Calculated band gap, ionisation energy and electron affinity for films that contain aluminium

This table holds band gap, ionisation energy and electron affinity for 9 films that contain aluminium. The values come from PBE+D3(BJ) calculations run in VASP. The geometries were taken from an earlier relaxation with PBEsol.

| crystal | crystal structure | film | band gap (eV) | ionisation energy (eV) | electron affinity (eV) |
|---|---|---|---|---|---|
| GaAlSb2(11-20) | R3m | 8.7 Å | 0.620 | 4.669 | 4.0 |
| AlGaInAs3(11-20) | P3m1 | 8.2 Å | 1.093 | 5.065 | 4.0 |
| AlGa2As3(11-20) | P3m1 | 4.0 Å | 1.651 | 5.325 | 3.7 |
| CaAlAs(11-20) | P3m1 | 9.9 Å | 0.331 | 3.670 | 3.3 |
| Al2O3(0001) | R-3c | 6.5 Å | 5.066 | 7.081 | 2.0 |
| Al2BiAs(11-20) | R3m | 4.2 Å | 1.502 | 5.048 | 3.5 |
| Al2GaP3(010) | Imm2 | 11.6 Å | 1.257 | 5.550 | 4.3 |
| AlP(10-10) | wurtzite | 13.4 Å | 1.737 | 5.685 | 3.9 |
| Al4C3(11-20) | R-3m | 6.7 Å | 1.432 | 4.739 | 3.3 |

There is a tendency for the band gap to be larger in crystals whose ionisation energy is higher. AlGaInAs3(11-20) and Al4C3(11-20) go against this. The ionisation energy is 5.065 eV for AlGaInAs3(11-20) and 4.739 eV for Al4C3(11-20), while the band gap is 1.093 eV for AlGaInAs3(11-20) and 1.432 eV for Al4C3(11-20), so AlGaInAs3(11-20) has the smaller band gap despite its higher ionisation energy. Of all entries, Al2O3(0001) has the highest ionisation energy (7.081 eV) and CaAlAs(11-20) the lowest ionisation energy (3.670 eV).